### Calculated density, formation energy and mean nearest-neighbour distance of crystals of four elements

The table below lists the density, formation energy and mean nearest-neighbour distance of 12 crystals of four elements, as calculated with SevenNet-l3i5 in SevenNet. While the other values are calculated, the mean atomic mass is simply obtained from the chemical formula.

| crystal | structure | density (g/cm³) | formation energy (eV/atom) | mean nearest-neighbour distance (Å) | mean atomic mass (u) |
|---|---|---|---|---|---|
| BaTi2SnO6 | Fm-3m | 5.841 | -2.6288 | 2.16 | 45 |
| ZrTa2CN2 | Cm | 10.864 | -0.8971 | 2.12 | 82 |
| SrZr2PbO6 | P4/mmm | 6.406 | -2.7818 | 2.27 | 57 |
| CoPd2RuGe2 | P-6m2 | 10.239 | -0.2062 | 2.52 | 86 |
| PdPtIr2Si4 | Pm | 11.077 | -0.6607 | 2.42 | 100 |
| Hf4Ti2C3N3 | Pm | 10.693 | -1.4048 | 2.21 | 74 |
| KScNb2O6 | P4/mmm | 4.594 | -2.3800 | 2.17 | 37 |
| K2TaNbO6 | R3m | 5.556 | -2.5554 | 2.11 | 45 |
| LiHf4CuS8 | F-43m | 6.098 | -1.4390 | 2.39 | 74 |
| YSc6InN8 | Pm | 5.000 | -1.6201 | 2.24 | 37 |
| InFe3CoIr3 | Pmmm | 13.681 | -0.0241 | 2.56 | 115 |
| Li3AgH4F8 | R-3m | 2.834 | -2.0605 | 1.41 | 18 |

- Of the crystals in the table, InFe3CoIr3 has the largest mean nearest-neighbour distance, at 2.56 Å, and Li3AgH4F8 the smallest mean nearest-neighbour distance, at 1.41 Å.
- In general, a larger mean nearest-neighbour distance goes along with a higher mean atomic mass in these crystals, with some exceptions.
- The comparison between YSc6InN8 and ZrTa2CN2 departs from this pattern, since YSc6InN8 has the larger mean nearest-neighbour distance, 2.24 Å against 2.12 Å, while its mean atomic mass is lower, 37 u against 82 u.